### Crystals of space group P3m1: volume per atom and formation energy

Calculated with PET-OMat-S in UPET, the volume per atom and formation energy of 7 crystals of space group P3m1 are listed here.

| crystal | volume per atom (Å³) | formation energy (eV/atom) |
|---|---|---|
| Ge6SnC | 21.94 | 0.26 |
| In3SbN2 | 21.02 | 0.11 |
| Ni2Cu3Ag4Sn3 | 16.39 | 0.09 |
| TiWC2 | 11.84 | 0.04 |
| Zr3TiRe8 | 17.31 | −0.34 |
| TiTa2WC2N2 | 10.89 | −0.59 |
| TiZnN2 | 10.87 | −0.85 |

Crystals with a larger volume per atom mostly have a higher formation energy as well. The tendency fails for Zr3TiRe8 and Ni2Cu3Ag4Sn3: volume per atom 17.31 Å³ against 16.39 Å³, formation energy −0.34 eV/atom against 0.09 eV/atom. The crystal with the larger volume per atom, Zr3TiRe8, has the lower formation energy.